### Crystals of space group P-3m1 that contain sulfur: band gaps

For 10 crystals of space group P-3m1 that contain sulfur, I calculated the band gaps with r2SCAN+rVV10 in VASP 6.6.1. The results are in the table below. Before these calculations, the structures were relaxed with rev-vdW-DF2. The mean atomic mass is simply derived from the formula and is not a calculated result.

```
crystal     mean atomic mass (u)  band gap (eV)
Bi4SeS                    157.83           0.00
Sb4SeS                     99.68           0.00
VSn2S6                     53.41           0.00
MoSnS4                     57.15           0.00
Al2Ge2S5                   39.95           0.00
Sn2As2Te4S                103.30           0.26
GeBi2Sb2S7                 79.88           0.59
Hf2PtSe2S4                 93.14           0.82
GeSnS4                     53.26           0.83
WMoS4                      68.01           0.99
```

Across these crystals, the band gap and the mean atomic mass vary without any clear relation to each other.